### Computed formation energy, bulk modulus and shear modulus of crystals that contain arsenic

Below are the formation energy, bulk modulus and shear modulus of 9 crystals that contain arsenic. All values were calculated with PET-MAD-S 1.6 using UPET.

| crystal | formation energy (eV/atom) | bulk modulus (GPa) | shear modulus (GPa) |
|---|---|---|---|
| AlGa2As2N (I-4m2) | -0.294 | 91 | 52 |
| Zr2SiAs (Pmn2_1) | -0.952 | 112 | 49 |
| Al2Ga2InAs5 (Cm) | -0.491 | 64 | 37 |
| Al2Ga2SbAs3 (Fmm2) | -0.438 | 63 | 37 |
| GaInAs2 (P-4m2) | -0.391 | 58 | 32 |
| La2Be3As2P2 (Amm2) | -0.780 | 69 | 27 |
| Cu2AgAsSe4 (I-42m) | -0.171 | 61 | 18 |
| CsKCa2As2 (Pmmm) | -0.768 | 25 | 13 |
| K4BeAsP (R3m) | -0.545 | 19 | 8 |

Across the table, knowing the formation energy of a crystal says little about its bulk modulus. With -0.171 eV/atom, Cu2AgAsSe4 has the highest formation energy listed, while Zr2SiAs has the lowest at -0.952 eV/atom. The 4 crystals that contain gallium have a mean formation energy of -0.403 eV/atom, the others one of -0.643 eV/atom. Close in formation energy (-0.780 eV/atom and -0.768 eV/atom), La2Be3As2P2 and CsKCa2As2 are clearly apart in bulk modulus (69 GPa and 25 GPa).